VASP 6.6.1 calculations at the PBE+D3(BJ) level provide the density, mean nearest-neighbour distance and formation energy listed here for 7 crystals of space group F-43m.

```
crystal    density (g/cm³)  mean nearest-neighbour distance (Å)  formation energy (eV/atom)
CdAg2Pb               10.5                                 3.02                      0.1320
LiAlAgAu               9.1                                 2.72                     -0.2684
Zn2CdPb                8.8                                 3.03                      0.2493
Na2CdPb                6.2                                 3.17                     -0.1726
Mg4SiSnO8              4.2                                 1.88                     -2.5987
HgSO4                  3.2                                 1.60                     -0.8626
BeSO4                  2.0                                 1.49                     -1.8061
```

With 3.17 Å, Na2CdPb has the largest mean nearest-neighbour distance listed, while BeSO4 has the smallest at 1.49 Å. In most cases, the crystals whose mean nearest-neighbour distance is larger also have a higher formation energy. One exception is Na2CdPb: its mean nearest-neighbour distance is larger than that of CdAg2Pb (3.17 Å against 3.02 Å), yet its formation energy is lower (-0.1726 eV/atom against 0.1320 eV/atom).